Calculated volume per atom and density of crystals of four elements

For 19 crystals of four elements, the volume per atom and density were calculated with PET-OMat-S. The calculations were performed with UPET, and the results are collected in the table.

```
crystal             volume per atom (Å³)  density (g/cm³)
La2CdP2Te (P-6m2)                   34.8              4.6
Ag2PtI3Br (Amm2)                    32.8              6.3
Al2In3Bi2As3 (R3m)                  31.0              5.6
SiGePb2O8 (P-4m2)                   26.2              3.4
AlTlAsP (Cc)                        25.6              5.5
Hf2CoCuGe2 (R3m)                    17.0             10.1
NiCu4AgBi2 (Pm)                     16.8             10.3
ScZrNi3Ru3 (P-4m2)                  14.2              9.0
NiPd2WSi2 (P3m1)                    13.7             10.3
Al2Ga2PN3 (Fmm2)                    13.2              4.2
SrLaAlO4 (I4mm)                     12.9              5.8
Sc2TiBiO6 (R32)                     12.8              5.7
V12FeCoNi2 (Fm-3)                   12.6              6.9
Co2NiSiGe (P3m1)                    12.4              7.4
VCo2NiSi2 (P2_1/m)                  11.5              6.8
ZrTa2Nb2N5 (R-3m)                   11.2             10.5
LiNiPO4 (Pnma)                      10.1              3.8
HfSi3Ge2N8 (Cm)                      9.9              6.2
Ti2CrWC4 (R-3m)                      9.8              8.0
```

The density is highest for ZrTa2Nb2N5 (10.5 g/cm³) and lowest for SiGePb2O8 (3.4 g/cm³). When the crystals are compared by density, no consistent trend in the volume per atom is observed. For each crystal, the density equals the mean atomic mass divided by the volume per atom. A factor of 1.6605 converts this quotient from u/Å³ to g/cm³. A similar density does not imply a similar volume per atom, as the comparison of Ag2PtI3Br (6.3 g/cm³, 32.8 Å³) with HfSi3Ge2N8 (6.2 g/cm³, 9.9 Å³) shows. The 4 crystals that contain phosphorus have a mean density of 4.5 g/cm³, whereas the mean for the remaining crystals is 7.5 g/cm³.